The table lists the transverse speed of sound, formation energy, maximum zone-centre phonon frequency without LO shift and Poisson's ratio of 20 crystals that contain aluminium, which we calculate with PET-MAD-S 1.6 in UPET 0.3.1.

| crystal | transverse speed of sound (km/s) | formation energy (eV/atom) | max. phonon at Γ, no LO shift (cm⁻¹) | Poisson's ratio |
|---|---|---|---|---|
| ZrAl2 (cubic Laves) | 4.64 | -0.616 | 475.5 | 0.155 |
| TaVAl6 (P4/mmm) | 4.38 | -0.351 | 384.1 | 0.183 |
| YAlN2 (P4/mmm) | 5.30 | -1.242 | 616.6 | 0.185 |
| Ti3NbAl2N2 (P3m1) | 4.82 | -1.190 | 596.5 | 0.192 |
| YAlN2 (C2/m) | 4.53 | -1.431 | 734.8 | 0.203 |
| YScAl2N4 (R3m) | 5.38 | -1.609 | 733.9 | 0.220 |
| Al2GaP3 (Imm2) | 4.05 | -0.664 | 437.8 | 0.249 |
| Y3AlCdS7 (P6_3) | 2.90 | -1.896 | 465.9 | 0.252 |
| Al6As5P (Cm) | 3.43 | -0.632 | 415.2 | 0.253 |
| AlGa2AsN2 (C222_1) | 3.82 | -0.504 | 634.0 | 0.260 |
| AlGa4Sb5 (I-4m2) | 2.29 | -0.241 | 327.1 | 0.264 |
| Al4Sb2AsP (P3m1) | 3.00 | -0.395 | 417.5 | 0.268 |
| Al4CuW (I4/mmm) | 3.11 | -0.113 | 378.2 | 0.277 |
| Al8GaInSb10 (Cm) | 2.40 | -0.254 | 324.8 | 0.279 |
| AlW3C2 (P6_3/mmc) | 3.00 | 0.083 | 671.8 | 0.286 |
| Al2In3Sb3As2 (Imm2) | 2.25 | -0.308 | 333.2 | 0.286 |
| AlIn5As2P4 (P3m1) | 2.50 | -0.258 | 470.9 | 0.287 |
| InAlSb2 (R3m) | 2.13 | -0.235 | 307.8 | 0.290 |
| AlCu2Ag (Imm2) | 2.35 | -0.074 | 294.6 | 0.335 |
| Al2Pt (antifluorite) | 2.04 | -0.964 | 285.6 | 0.379 |

Al2Pt gives the lowest maximum zone-centre phonon frequency without LO shift we find in this table, 285.6 cm⁻¹, while YAlN2 (C2/m) gives the highest maximum zone-centre phonon frequency without LO shift, 734.8 cm⁻¹. The maximum zone-centre phonon frequency without LO shift tends to rise with the transverse speed of sound: where the transverse speed of sound is higher, the maximum zone-centre phonon frequency without LO shift is mostly higher too. The tendency does not hold for TaVAl6 and AlW3C2. Although TaVAl6 has the higher transverse speed of sound of the two, 4.38 km/s against 3.00 km/s, its maximum zone-centre phonon frequency without LO shift of 384.1 cm⁻¹ is lower than the 671.8 cm⁻¹ of AlW3C2. We split the table into the 5 crystals that contain nitrogen and the others. The mean maximum zone-centre phonon frequency without LO shift is 663.2 cm⁻¹ for the first group and 399.3 cm⁻¹ for the second.